**Crystals of space group R3m, mean nearest-neighbour distance and band gap**

This table holds the calculated mean nearest-neighbour distance and band gap of 11 crystals of space group R3m. The calculations were done in GPAW 26.7.0 at the LDA level.

| crystal | mean nearest-neighbour distance (Å) | band gap (eV) |
|---|---|---|
| PbTiO3 | 1.9813 | 1.983 |
| MgZnSe2 | 2.4400 | 1.591 |
| ZnBeTeSe | 2.3024 | 1.446 |
| Zn4CdSe2S3 | 2.3434 | 1.247 |
| MgHgS2 | 2.4477 | 0.716 |
| YBiTe3 | 2.9991 | 0.672 |
| CdPbSeS | 2.7785 | 0.332 |
| AlBAs2 | 2.1616 | 0.326 |
| Hg2TeS | 2.5846 | 0.000 |
| HfWSiC | 2.2630 | 0.000 |
| Si3C | 2.0052 | 0.000 |

The mean nearest-neighbour distance does not follow the band gap in any clear way in this set. The largest mean nearest-neighbour distance in the table belongs to YBiTe3, with 2.9991 Å, and the smallest to PbTiO3, with 1.9813 Å. A similar band gap does not guarantee a similar mean nearest-neighbour distance. CdPbSeS and AlBAs2 have 0.332 eV and 0.326 eV, but 2.7785 Å and 2.1616 Å.